## Band gaps of crystals that contain caesium

The table lists the band gaps of 12 crystals that contain caesium, which we calculate with PBE in FLEUR. Before these calculations, the crystal structures are relaxed with PBEsol. The calculations do not produce the mean atomic mass, which follows from the chemical formula.

| crystal | band gap (eV) | mean atomic mass (u) |
|---|---|---|
| Cs2PtI6 (Fm-3m) | 0.42 | 135.8 |
| Cs2PtCl4 (P4/mmm) | 2.12 | 86.1 |
| Cs2TeI6 (Fm-3m) | 1.22 | 128.3 |
| CsPbI2Br (Pmmm) | 2.17 | 134.8 |
| CsNdTe2 (R-3m) | 0.00 | 133.1 |
| CsKAgBiI4Br2 (I-4m2) | 0.81 | 115.6 |
| Cs2LiMoF6 (Fm-3m) | 2.04 | 48.3 |
| CsCaBr3 (cubic perovskite) | 4.58 | 82.5 |
| CsHfF3 (cubic perovskite) | 0.00 | 73.7 |
| CsRbTeI6 (F-43m) | 1.18 | 123.0 |
| CsLaAsCl (R3m) | 1.58 | 95.5 |
| Cs2Ge2Br3Cl3 (Cm) | 0.82 | 75.7 |

Close agreement in band gap, 0.81 eV for CsKAgBiI4Br2 and 0.82 eV for Cs2Ge2Br3Cl3, comes with a clear difference in mean atomic mass, 115.6 u and 75.7 u. The band gap and the mean atomic mass show no clear relation in this table.